# Band gaps of crystals that contain barium

The table summarizes the band gaps computed for 7 crystals that contain barium, using the r2SCAN+D3(BJ)-ATM method as implemented in the unnamed code. The crystal structures were not relaxed in these calculations but taken from a prior relaxation with r2SCAN. The mean atomic mass is not a calculated result but follows directly from the chemical formula.

\begin{tabular}{lrrr}
\hline
crystal & structure & mean atomic mass (u) & band gap (eV) \\
\hline
Ba3Ta2O8 & R-3m & 69 & 5.2 \\
Ba3As2O8 & R-3m & 53 & 5.2 \\
Ba4Se3S5 & P1 & 79 & 1.5 \\
BaCdSO & Cmcm & 74 & 2.2 \\
BaMo3Se3 & P6\_3/m & 95 & 0.0 \\
BaZnSO & Cmcm & 63 & 2.7 \\
Ba3P2O8 & R-3m & 46 & 5.9 \\
\hline
\end{tabular}

- The largest band gap is found for Ba3P2O8 (5.9 eV), the smallest for BaMo3Se3 (0.0 eV).
- A larger band gap is generally accompanied by a lower mean atomic mass, although the trend is not strict.
- An exception is provided by Ba3Ta2O8 and BaZnSO: Ba3Ta2O8 has the larger band gap (5.2 eV against 2.7 eV), yet its mean atomic mass is higher (69 u against 63 u).
- Averaged over the 3 crystals that contain sulfur, the band gap amounts to 2.1 eV. The average over the rest of the table is 4.1 eV.